# Crystals of space group I-4m2: effective electron mass and volume per atom

For 12 crystals of space group I-4m2, the table gives the effective electron mass and volume per atom obtained from optB88-vdW calculations in SIESTA.

```
crystal     electron mass (mₑ)  volume per atom (Å³)
Al3BiSb2                 0.040                  31.6
Ga2InN3                  0.067                  13.3
Cd3Se2S                  0.068                  28.4
Al3Sb2As                 0.101                  28.3
Zn2CdSe2S                0.102                  23.7
Zn5SeS4                  0.151                  21.1
MgZn2Se2S                0.153                  23.1
AlGa2N3                  0.198                  11.5
Mg5TeSe2S2               0.212                  26.9
ScGa2N3                  0.235                  12.8
Hf2SiGeO8                0.588                  11.5
ZrHfSiGeO8               0.785                  11.6
```

The volume per atom and the effective electron mass tend to move in opposite directions: crystals with a larger volume per atom mostly show a smaller effective electron mass. With a volume per atom of 26.9 Å³, Mg5TeSe2S2 exceeds Ga2InN3 (13.3 Å³) in this respect, yet the effective electron mass of Mg5TeSe2S2, 0.212 mₑ, is larger than that of Ga2InN3, 0.067 mₑ.